# Results for density and volume per atom of crystals of space group Pmma

The following table gives the calculated density and volume per atom of 9 crystals of space group Pmma. The calculations were carried out with PBE in the unnamed plane-wave code. Unlike the other quantities, the mean atomic mass follows from the formula and is not a calculated result.

```
crystal   density (g/cm³)  mean atomic mass (u)  volume per atom (Å³)
AgW                 14.55                   146                  16.6
Nb2PdSe4             7.13                    87                  20.2
NaF                  2.69                    21                  13.0
P                    3.52                    31                  14.6
RbRe                 6.77                   136                  33.3
CdSe                 5.07                    96                  31.3
PtAs                13.37                   135                  16.8
Sb                   6.29                   122                  32.1
ZrTa2N4              9.88                    73                  12.2
```

The values of the density extend from 2.69 g/cm³, obtained for NaF, up to 14.55 g/cm³, obtained for AgW. The density and the mean atomic mass are broadly related in the same sense, a higher density usually going with a higher mean atomic mass. An exception is provided by ZrTa2N4 and Sb. The density is higher for ZrTa2N4, at 9.88 g/cm³ compared with 6.29 g/cm³, yet the mean atomic mass of ZrTa2N4 is lower, at 73 u compared with 122 u. The lower density of Sb, whose atoms are the heavier, is explained by the volume per atom. For Sb it amounts to 32.1 Å³, whereas for ZrTa2N4 it is 12.2 Å³.